**Data: density and lattice parameter a of crystals of the CsCl type**

Calculated density and lattice parameter a of 17 crystals of the CsCl type are given below. Method: PBE+D3(BJ). Program: VASP 6.6.1. Mean atomic mass is fixed by the formula and is not a calculated quantity.

```
crystal  mean atomic mass (u)  density (g/cm³)   a (Å)
RbBr                    82.69             3.96  4.1099
YHg                    144.75             9.66  3.6787
VMn                     52.94             7.65  2.8427
BiS                    120.52             8.99  3.5442
AlRu                    64.03             8.09  2.9732
TaRu                   141.01            15.04  3.1464
NaH                     12.00             1.64  2.8962
ZnNi                    62.04             8.86  2.8542
KCl                     37.27             2.33  3.7594
MgAu                   110.64            10.75  3.2451
MgRh                    63.61             7.28  3.0732
NbTe                   110.25             9.52  3.3763
CdAg                   110.14             9.90  3.3302
CsBr                   106.41             4.42  4.3088
TlCl                   119.91             6.63  3.9170
ZnAu                   131.18            14.05  3.1411
BePd                    57.72             8.84  2.7888
```

The highest density belongs to TaRu, at 15.04 g/cm³. The lowest belongs to NaH, at 1.64 g/cm³. Crystals with a higher mean atomic mass mostly have a higher density as well. Compare CsBr and BePd: mean atomic mass 106.41 u against 57.72 u, density 4.42 g/cm³ against 8.84 g/cm³. Here the higher mean atomic mass comes with a density that is lower. The density of CsBr is below that of BePd while its mean atomic mass is higher. Density is mean atomic mass divided by volume per atom, and the atoms of CsBr take up more room (40.0 Å³ against 10.8 Å³).